## Computed band gaps of selected crystals that contain silicon

Below are the band gaps of 14 crystals that contain silicon. They were calculated, not measured. The method was HSE06, and the program was PySCF 2.15.1. The calculations used structures relaxed earlier with PBEsol. The mean atomic mass was taken from the formula. The calculations do not affect it.

| crystal | structure | mean atomic mass (u) | band gap (eV) |
|---|---|---|---|
| SiC | wurtzite | 20 | 3.3 |
| SiGe | P-6m2 | 50 | 1.0 |
| Si2Ge | C2/m | 43 | 1.1 |
| TiPtSi | half-Heusler | 90 | 1.7 |
| SiGe5Sn2 | P3m1 | 79 | 0.0 |
| SiC | P6_3mc | 20 | 3.3 |
| SiGe7 | P3m1 | 67 | 0.6 |
| SiO2 | P4_2/mnm | 20 | 7.3 |
| SiGeS4 | I-4 | 38 | 3.3 |
| SiGeN2O | Cm | 29 | 5.3 |
| SiSn | wurtzite | 73 | 0.8 |
| SiSn3 | P-4m2 | 96 | 0.3 |
| SiSn | zinc blende | 73 | 1.1 |
| SiSnC2 | P-4m2 | 43 | 2.0 |

The largest band gap in the table belongs to SiO2, with 7.3 eV. The smallest belongs to SiGe5Sn2, with 0.0 eV. The mean atomic mass and the band gap tend to move in opposite directions. This holds for most entries. An exception appears with TiPtSi and SiGe7. With 90 u, TiPtSi has the higher mean atomic mass, while SiGe7 has 67 u. The band gap of TiPtSi, 1.7 eV, is larger than the 0.6 eV of SiGe7. Split the table into the 5 crystals that contain tin and the others. The mean band gap is 0.8 eV in the first group. It is 3.0 eV in the second.